## Calculated density of states near the Fermi level, Poisson's ratio and Young's modulus of crystals that contain niobium

Below you will find 7 crystals that contain niobium. Their density of states near the Fermi level, Poisson's ratio and Young's modulus were computed with rev-vdW-DF2 in CP2K.

```
crystal         DOS within 0.2 eV of the Fermi level (states/eV per atom)  Poisson's ratio  Young's modulus (GPa)
NbB2 (P6/mmm)                                                        0.34             0.22                    486
TaNbN (P4/nmm)                                                       0.58             0.31                    296
Ta3Nb (Fm-3m)                                                        1.40             0.36                    163
TaNbW2 (F-43m)                                                       0.70             0.36                    213
NbP (P6_3/mmc)                                                       0.51             0.38                    103
HfNbS4 (P2/m)                                                        0.40             0.21                     81
NbMoS4 (Cm)                                                          0.51             0.24                     90
```

Crystals with a higher density of states near the Fermi level tend to have a higher Poisson's ratio as well, though not in every case. Not every pair follows this. For TaNbN the density of states near the Fermi level is 0.58 states/eV per atom and the Poisson's ratio is 0.31. For NbP they are 0.51 states/eV per atom and 0.38. So the higher density of states near the Fermi level here comes with the lower Poisson's ratio. Among these crystals, Ta3Nb has the highest density of states near the Fermi level (1.40 states/eV per atom) and NbB2 the lowest (0.34 states/eV per atom).